Crystals that contain yttrium and their volume per atom and formation energy

The table that follows gathers 12 crystals that contain yttrium together with their volume per atom and formation energy. The values are not measured but calculated, with PBE+U as implemented in VASP 6.6.1.

| crystal | structure | volume per atom (Å³) | formation energy (eV/atom) |
|---|---|---|---|
| YMnF6 | P4_2/mcm | 12.4 | -3.56 |
| Y2NiSi4O12 | C2/m | 12.6 | -3.29 |
| NaYNi2F8 | I422 | 12.6 | -3.10 |
| Y2MnBe2O7 | P-42_1m | 11.1 | -3.07 |
| Ba6Y2Cr4O15 | C2 | 16.2 | -2.90 |
| Ca6Y2Co4O15 | C2 | 14.1 | -2.67 |
| Ca2YMn3O7 | Pmmm | 13.4 | -2.61 |
| YFeCoO4 | P-1 | 12.8 | -2.41 |
| YCr2AgO6 | Pmn2_1 | 11.2 | -2.22 |
| EuYSi4N7 | P6_3mc | 12.0 | -1.46 |
| YTlNi6O8 | Pm-3 | 11.4 | -1.21 |
| Eu2YMn | Pnma | 33.0 | 0.29 |

Of the crystals in the table, Eu2YMn has the highest formation energy, 0.29 eV/atom, and YMnF6 the lowest, -3.56 eV/atom. The formation energy gives little indication of the volume per atom here. The two do not appear to be related in any clear way.